# Crystals of space group Fddd: formation energy and maximum atomic spin moment

This table holds calculated values of the formation energy and maximum atomic spin moment for 18 crystals of space group Fddd. The calculations were done in VASP 6.6.1 at the PBE+U level. The mean atomic mass follows from the formula and does not depend on the calculations.

| crystal | formation energy (eV/atom) | max. spin moment of an atom (μB) | mean atomic mass (u) |
|---|---|---|---|
| Cr2Ag4O5 | -1.03 | 2.89 | 55.95 |
| Na3Sr2VO6 | -2.42 | 0.00 | 32.60 |
| Ti2MnAgF10 | -3.23 | 4.68 | 32.04 |
| K3Mn2O4 | -1.77 | 4.30 | 32.35 |
| Mn2HgO4 | -1.61 | 3.88 | 53.49 |
| GdRu2B2 | -0.51 | 6.90 | 76.20 |
| GdIn6Au4 | -0.30 | 6.99 | 148.55 |
| EuMn2C2 | -0.04 | 6.64 | 57.17 |
| K3Mn2BiO6 | -1.72 | 4.61 | 44.35 |
| Eu2AgSi3 | -0.49 | 6.74 | 82.67 |
| CaMn2As2O10 | -1.92 | 3.57 | 30.65 |
| Mn2ZnO4 | -1.98 | 3.85 | 34.18 |
| BaCr2P2O10 | -2.58 | 2.60 | 30.88 |
| Cr2W2O9 | -2.08 | 2.86 | 47.36 |
| GdPd2C2 | 0.43 | 6.91 | 78.82 |
| NaCrAgO3 | -1.54 | 2.97 | 38.48 |
| EuPd2C2 | 0.49 | 6.71 | 77.76 |
| Mn2CdO4 | -1.87 | 3.87 | 40.90 |

Among these crystals, EuPd2C2 has the highest formation energy, at 0.49 eV/atom, and Ti2MnAgF10 the lowest formation energy, at -3.23 eV/atom. Crystals with a higher mean atomic mass mostly have a higher formation energy as well, although this is a tendency rather than a strict rule. Compare Cr2W2O9 with K3Mn2O4. Although the mean atomic mass of Cr2W2O9 (47.36 u) is higher than that of K3Mn2O4 (32.35 u), the formation energy of Cr2W2O9 (-2.08 eV/atom) is lower than that of K3Mn2O4 (-1.77 eV/atom).